## Crystals that contain indium: calculated formation energy, density, density of states near the Fermi level and volume per atom

We calculated the formation energy, density, density of states near the Fermi level and volume per atom of 10 crystals that contain indium with PBEsol in VASP, and the table collects the results.

| crystal | formation energy (eV/atom) | density (g/cm³) | DOS within 0.2 eV of the Fermi level (states/eV per atom) | volume per atom (Å³) |
|---|---|---|---|---|
| GaInSb2N4 (Pm) | 0.212 | 6.143 | 0.1 | 16.358 |
| In2AuSb2 (P-1) | -0.059 | 9.057 | 0.4 | 24.573 |
| GaIn4As3N2 (R3m) | 0.132 | 5.947 | 0.1 | 21.828 |
| V3InN4 (Pm-3m) | -0.512 | 6.900 | 0.8 | 9.737 |
| In4Te (P-42_1c) | 0.001 | 7.030 | 0.5 | 27.724 |
| Ga3InBSb5 (R3m) | 0.115 | 5.694 | 0.1 | 27.517 |
| GaInSb2N4 (I-4) | 0.369 | 6.409 | 0.4 | 15.679 |
| InNiAu2 (I-4m2) | -0.090 | 14.649 | 0.5 | 16.080 |
| In4AsPN2 (Pm) | 0.091 | 5.952 | 0.2 | 20.686 |
| AlIn3Bi2P2 (R3m) | 0.013 | 5.940 | 0.2 | 29.748 |

The formation energy and the density of states near the Fermi level tend to move in opposite directions: a higher formation energy usually means a lower density of states near the Fermi level. GaInSb2N4 (I-4) and Ga3InBSb5 go against this tendency: GaInSb2N4 (I-4) has the higher formation energy (0.369 eV/atom against 0.115 eV/atom), yet its density of states near the Fermi level, 0.4 states/eV per atom, is higher than that of Ga3InBSb5, 0.1 states/eV per atom. Of the crystals listed, 4 contain gallium. Their mean formation energy is 0.207 eV/atom, compared with -0.093 eV/atom for the others.